### Calculated density of states near the Fermi level and work function of films that contain iron

Below are the density of states near the Fermi level and work function of 8 films that contain iron, each obtained from an LDA calculation in CP2K 2026.2. Before these calculations, each structure was relaxed with PBEsol.

\begin{tabular}{lrrrr}
\hline
crystal & crystal structure & film & DOS within 0.2 eV of the Fermi level (states/eV per atom) & work function (eV) \\
\hline
Zr2Fe(101) & I4/mcm & 10.4 Å & 1.22 & 4.026 \\
Fe3Ni(111) & Cu3Au type & 4.0 Å & 1.10 & 4.723 \\
AlFe3(111) & Cu3Au type & 4.2 Å & 1.11 & 4.870 \\
FeNiB(010) & Ima2 & 10.0 Å & 0.74 & 3.881 \\
FeNi3B2(110) & Fmm2 & 3.6 Å & 0.86 & 4.754 \\
MnFe2Ni3(001) & P2/m & 6.1 Å & 1.05 & 4.923 \\
FeB(001) & Pnma & 4.0 Å & 0.38 & 4.941 \\
Fe3Ge(111) & Cu3Au type & 8.3 Å & 0.72 & 4.571 \\
\hline
\end{tabular}

In this set, the work function is no guide to the density of states near the Fermi level. Although MnFe2Ni3(001) and FeB(001) are close in work function (4.923 eV and 4.941 eV), the density of states near the Fermi level of MnFe2Ni3(001) is 1.05 states/eV per atom and that of FeB(001) is 0.38 states/eV per atom.